PBE calculations in the unnamed plane-wave code supplied the density and volume per atom of the 11 crystals of two elements in the following table. Only the mean atomic mass is not a computed value. It is given by the formula of each crystal.

```
crystal   structure  mean atomic mass (u)  density (g/cm³)  volume per atom (Å³)
HfW          P4/mmm                181.17            16.02                 18.78
BiTe           P6mm                168.29             8.59                 32.52
In2Sb3        Pm-3m                118.98             5.39                 36.62
Cs2Ga        P6/mmm                111.85             3.51                 52.85
GaCd2        I4/mmm                 98.18             7.30                 22.33
Sn3C     Cu3Au type                 92.04             6.84                 22.33
ZnBr2      fluorite                 75.06             4.84                 25.76
Mg3Se4       P6/mmm                 55.54             1.78                 51.79
VBe       rock salt                 29.98             4.28                 11.64
SiO2        P-42_1m                 20.03             4.14                  8.04
Mg2H3        P6/mmm                 10.33             1.52                 11.30
```

On the whole, the mean atomic mass is higher where the density is higher. An exception is ZnBr2: its density is higher than that of Cs2Ga (4.84 g/cm³ against 3.51 g/cm³), yet its mean atomic mass is lower (75.06 u against 111.85 u). The lower density of Cs2Ga compared with ZnBr2, despite its heavier atoms, is explained by the volume per atom: 52.85 Å³ for Cs2Ga against 25.76 Å³ for ZnBr2. The highest density belongs to HfW (16.02 g/cm³) and the lowest to Mg2H3 (1.52 g/cm³).